# Crystals of space group I4/mcm: calculated minimum direct gaps

For 7 crystals of space group I4/mcm, the minimum direct gaps were calculated with PBE0@PBE, using GPAW 26.7.0. The results are given in the table below. The geometries used here come from a relaxation carried out beforehand with PBE. The mean atomic mass is given by the formula of each crystal and does not come from the calculations.

```
crystal  mean atomic mass (u)  minimum direct gap (eV)
SrHfO3                  62.82                    6.609
YAlO3                   32.78                    6.293
SrZrO3                  45.37                    6.288
LaAlO3                  42.78                    6.051
NaAuF4                  49.33                    4.887
SrSnO3                  50.87                    3.732
GaInO3                  46.51                    2.344
```

The mean atomic mass and the minimum direct gap show no clear relation in this table. The largest minimum direct gap in the table belongs to SrHfO3, at 6.609 eV, and the smallest to GaInO3, at 2.344 eV.